# Table: maximum zone-centre phonon frequency without LO shift, electron mean free path at 300 K, c-axis phonon-limited resistivity at 300 K and electron–phonon coupling constant for crystals of space group P4/mmm

For 8 crystals of space group P4/mmm I calculated the maximum zone-centre phonon frequency without LO shift, electron mean free path at 300 K, c-axis phonon-limited resistivity at 300 K and electron–phonon coupling constant with r2SCAN, using the unnamed code, and the following table sets out the results.

```
crystal,"max. phonon at Γ, no LO shift (cm⁻¹)",electron mean free path at 300 K (nm),c-axis phonon-limited resistivity at 300 K (μΩ cm),electron–phonon coupling λ
NiW,224,6.12,19.4,0.48
PdPt,208,6.52,9.9,0.48
TiTaGe2,283,2.98,40.5,0.64
HfTiCO,561,3.83,30.2,0.79
AuPd,184,42.49,2.9,0.13
TiTaAl2,315,8.16,16.0,0.35
TaAl2Rh,366,7.39,26.7,0.42
TiRu2Ge,321,12.27,73.7,0.28
```

The maximum zone-centre phonon frequency without LO shift ranges from 184 cm⁻¹ for AuPd up to 561 cm⁻¹ for HfTiCO. Where the c-axis phonon-limited resistivity at 300 K is higher, the maximum zone-centre phonon frequency without LO shift is mostly higher as well. Compare TiTaGe2 and TaAl2Rh. The c-axis phonon-limited resistivity at 300 K is 40.5 μΩ cm for TiTaGe2 and 26.7 μΩ cm for TaAl2Rh, the maximum zone-centre phonon frequency without LO shift 283 cm⁻¹ and 366 cm⁻¹. Here the crystal with the higher c-axis phonon-limited resistivity at 300 K has the lower maximum zone-centre phonon frequency without LO shift, contrary to the trend. The mean maximum zone-centre phonon frequency without LO shift is 370 cm⁻¹ for the 4 crystals that contain titanium and 246 cm⁻¹ for all others.